For 9 crystals that contain cobalt, the table gives formation energy, shear modulus, Poisson's ratio and volume per atom as calculated with PBEsol in VASP.

```
crystal        structure  formation energy (eV/atom)  shear modulus (GPa)  Poisson's ratio  volume per atom (Å³)
Hf2Co       antifluorite                      -0.092                 23.2             0.42                  18.8
In2Co             I4/mcm                      -0.021                 47.0             0.17                  18.3
Hf2CoPd          Heusler                      -0.476                 34.6             0.40                  16.4
CoRh2           fluorite                       0.536                 33.6             0.41                  14.5
Ta2Co5Ir            Amm2                      -0.330                139.3             0.29                  12.2
Na3In2CoO6          C2/m                      -1.563                 62.0             0.26                  11.4
Co2Cu              P-3m1                       0.075                 92.8             0.30                  10.7
LuYCo6B4          P6/mmm                      -0.576                134.4             0.26                  10.4
Be5Co              F-43m                      -0.194                139.6             0.15                   7.9
```

Crystals with a higher Poisson's ratio mostly have a lower shear modulus. Ta2Co5Ir and In2Co run against this: Ta2Co5Ir has the higher Poisson's ratio (0.29 against 0.17), yet its shear modulus is higher (139.3 GPa against 47.0 GPa).